## A table of band gap, electron affinity and ionisation energy for films that contain aluminium

We calculated the band gap, electron affinity and ionisation energy of 13 films that contain aluminium with PBE+D3, using GPAW, and collected the results in the table. The crystal structures were relaxed beforehand with another method, PBE.

```
crystal	crystal structure	film	band gap (eV)	electron affinity (eV)	ionisation energy (eV)
AlGaO3(0001)	R-3	13.4 Å	3.49	3.1	6.62
AlH3(11-20)	R-3c	4.5 Å	3.02	3.4	6.40
Al5GaN6(10-10)	P31m	14.1 Å	2.92	2.9	5.86
Al2O3(0001)	R-3c	4.4 Å	3.36	2.2	5.56
Al2PN(11-20)	P3m1	5.2 Å	1.42	4.0	5.39
Al6As5P(010)	Cm	12.1 Å	1.06	4.3	5.37
AlGaSbP(11-20)	R3m	4.1 Å	1.68	3.7	5.36
AlB3N4(11-20)	P3m1	6.8 Å	2.25	3.1	5.36
Al2SbAs(11-20)	R3m	4.2 Å	1.74	3.5	5.21
AlGaSbAs(11-20)	P3m1	8.5 Å	1.18	3.7	4.93
AlInSbP(11-20)	P3m1	6.4 Å	0.35	4.5	4.80
AlN(10-10)	P6_3/mmc	11.5 Å	1.74	2.9	4.64
AlGa2As2N(010)	Imm2	7.7 Å	0.18	4.3	4.43
```

In most cases a crystal with a larger band gap than another has a smaller electron affinity. Not every pair follows this. For AlH3(11-20) and AlN(10-10) the band gap is 3.02 eV and 1.74 eV, and the electron affinity is 3.4 eV and 2.9 eV, so AlH3(11-20) has the larger band gap but the larger electron affinity. Mean band gap: 1.04 eV for the 4 crystals that contain arsenic, 2.25 eV for all others. The band gap ranges from 0.18 eV for AlGa2As2N(010) up to 3.49 eV for AlGaO3(0001).